This table holds bulk modulus and density of 10 crystals that contain aluminium. None of it is measured. I calculated everything with PET-OMat-S in UPET. The mean atomic mass follows from the formula alone.

```
crystal      structure  bulk modulus (GPa)  mean atomic mass (u)  density (g/cm³)
AlBSb2           P-4m2               67.45                    70              4.8
Al6CoCuMo         I4mm              100.66                    42              4.2
SrAl3Ga           Cmmm               52.93                    48              3.6
Al2NiCu3O6        C2/m              155.24                    33              5.3
Al4AgAu           Cccm               87.08                    69              6.4
Ti2AlSb           Pmmm              103.61                    61              5.7
Al2Co4SiGe3         Cm              147.50                    54              6.7
Al2Ga2BiAs3       Fmm2               53.15                    78              5.0
AlInCo4B4         Cmmm              190.49                    42              7.2
Al4NiCu2Pt        Pmm2              141.22                    61              7.6
```

The bulk modulus and the density tend to rise together in this table. One exception: Al6CoCuMo has a higher bulk modulus than Al2Ga2BiAs3, 100.66 GPa against 53.15 GPa, but its density is lower, 4.2 g/cm³ against 5.0 g/cm³.

I also find Al2NiCu3O6 and Al4AgAu out of line. With 155.24 GPa for Al2NiCu3O6 and 87.08 GPa for Al4AgAu, Al2NiCu3O6 has the higher bulk modulus. Its density, 5.3 g/cm³, is still lower than that of Al4AgAu, 6.4 g/cm³. AlInCo4B4 has the highest bulk modulus in the table, 190.49 GPa. SrAl3Ga has the lowest, 52.93 GPa.